### Table of longitudinal speed of sound, mean nearest-neighbour distance and elastic constant C33 for crystals of two elements

This table holds calculated longitudinal speed of sound, mean nearest-neighbour distance and elastic constant C33 for 8 crystals of two elements, obtained with LDA in CP2K.

| crystal | longitudinal speed of sound (km/s) | mean nearest-neighbour distance (Å) | C33 (GPa) |
|---|---|---|---|
| GeC (wurtzite) | 8.322 | 1.948 | 509 |
| GaN (wurtzite) | 7.488 | 1.937 | 403 |
| SiGe3 (P-4m2) | 5.734 | 2.389 | 138 |
| SiSn (R-3m) | 4.555 | 2.516 | 130 |
| GaSb (wurtzite) | 4.203 | 2.619 | 123 |
| Si5Sn3 (P-4m2) | 5.625 | 2.486 | 118 |
| SiSe2 (P3_221) | 3.347 | 2.292 | 108 |
| Ge5Pb (I-4m2) | 4.189 | 2.479 | 101 |

The elastic constant C33 ranged from 101 GPa for Ge5Pb to 509 GPa for GeC. A higher longitudinal speed of sound tended to go with a higher elastic constant C33. One exception was Si5Sn3: its longitudinal speed of sound was higher than that of SiSn (5.625 km/s against 4.555 km/s), yet its elastic constant C33 was lower (118 GPa against 130 GPa). The mean elastic constant C33 was 124 GPa for the 4 crystals that contain silicon, against 284 GPa for the rest.